## Outward shift of the neighbours, maximum shift of a host atom and defect formation energy in a set of point defects in crystals that contain chromium

This table covers 10 point defects in crystals that contain chromium. For each crystal it gives the outward shift of the neighbours, maximum shift of a host atom and defect formation energy. The values come from calculations with PET-OMat-S, run in UPET.

```
crystal     crystal structure                                                defect  mean outward shift of neighbours (Å)  max. shift of a host atom (Å)  defect formation energy (eV)
Cr2GaC               P6_3/mmc                          Cr vacancy, cell of 31 atoms                                 -0.06                          0.065                         1.780
CrAlFe2               Heusler                   Cr-on-Fe antisite, cell of 32 atoms                                  0.00                          0.039                         0.208
CrMoCN                   Pmm2                   Mo-on-Cr antisite, cell of 32 atoms                                  0.04                          0.042                         0.013
Ti3CrN4                P4/mmm                          Cr vacancy, cell of 31 atoms                                  0.06                          0.084                         0.123
LiCrAsBr                 P3m1                   Cr-on-Li antisite, cell of 36 atoms                                 -0.01                          0.128                         2.167
Cr4InAgSe8              F-43m  Se vacancy (next to 3 Cr and 1 In), cell of 27 atoms                                 -0.12                          0.757                         2.149
CrGeTe3                     –                   Cr vacancy, sheet, cell of 29 atoms                                  0.16                          0.169                         2.067
CrB2                   P6/mmm                           B vacancy, cell of 23 atoms                                 -0.06                          0.064                         0.317
CrCuS2                    R3m                   Cr-on-Cu antisite, cell of 28 atoms                                  0.02                          0.071                         0.578
Cs2CrAgCl6              P-3m1                          Cl vacancy, cell of 29 atoms                                  0.14                          0.269                         2.286
```

The outward shift of the neighbours ranges from -0.12 Å for the Se vacancy in Cr4InAgSe8 to 0.16 Å for the Cr vacancy in CrGeTe3. The outward shift of the neighbours does not follow the maximum shift of a host atom in any clear way here.

The defect energies are for neutral defects. The atoms involved are exchanged with the pure elements.